### Crystals of space group R-3m that contain sulfur: calculated elastic constant C11, shear modulus and maximum zone-centre phonon frequency without LO shift

The table below lists the calculated elastic constant C11, shear modulus and maximum zone-centre phonon frequency without LO shift of 10 crystals of space group R-3m that contain sulfur. All values were obtained with PET-OMat-S in UPET.

```
crystal,C11 (GPa),shear modulus (GPa),"max. phonon at Γ, no LO shift (cm⁻¹)"
Pb2TeS,67,21,153.2
Pb5Se4S,75,23,196.0
Hf2Ni3S2,189,51,337.5
Sc2SeS,138,43,336.8
Pb5Se3S2,78,24,214.8
In2TeS,69,13,117.9
Pb2SeS,79,24,182.4
Co3GeSnS2,168,61,411.0
Co3Ge2S2,184,64,440.2
Al2TeS,92,25,264.8
```

As a rule, though not without exceptions, a higher shear modulus goes along with a higher maximum zone-centre phonon frequency without LO shift in this set. An exception is Pb2SeS: its shear modulus is higher than that of Pb5Se4S (24 GPa against 23 GPa), yet its maximum zone-centre phonon frequency without LO shift is lower (182.4 cm⁻¹ against 196.0 cm⁻¹).